This table holds mean nearest-neighbour distance, formation energy and maximum atomic spin moment for 10 crystals of space group Fmm2. The values come from PBEsol calculations run in VASP 6.6.1.

| crystal | mean nearest-neighbour distance (Å) | formation energy (eV/atom) | max. spin moment of an atom (μB) |
|---|---|---|---|
| Li2NiSiO4 | 1.757 | -2.052 | 1.52 |
| Co3NiB2 | 2.095 | -0.297 | 0.73 |
| MnCoNi2B2 | 2.104 | -0.322 | 1.77 |
| Fe3PdB2 | 2.180 | -0.202 | 2.18 |
| MnFeCo2Ni | 2.393 | 0.104 | 2.20 |
| CoNi12PdPt2 | 2.463 | -0.005 | 1.88 |
| Al4CoNi2Rh | 2.473 | -0.741 | 0.41 |
| Fe3Ni4Ir2 | 2.474 | 0.001 | 2.39 |
| Li2VSe2 | 2.503 | -0.727 | 2.51 |
| LuVCd | 2.899 | 0.142 | 2.38 |

Of all entries, LuVCd has the largest mean nearest-neighbour distance (2.899 Å) and Li2NiSiO4 the smallest mean nearest-neighbour distance (1.757 Å). In most pairs, the crystal with the larger maximum atomic spin moment also has the larger mean nearest-neighbour distance. The tendency does not hold for MnCoNi2B2 and Al4CoNi2Rh. The maximum atomic spin moment of MnCoNi2B2 is larger, at 1.77 μB against 0.41 μB, but its mean nearest-neighbour distance is smaller: 2.104 Å against 2.473 Å.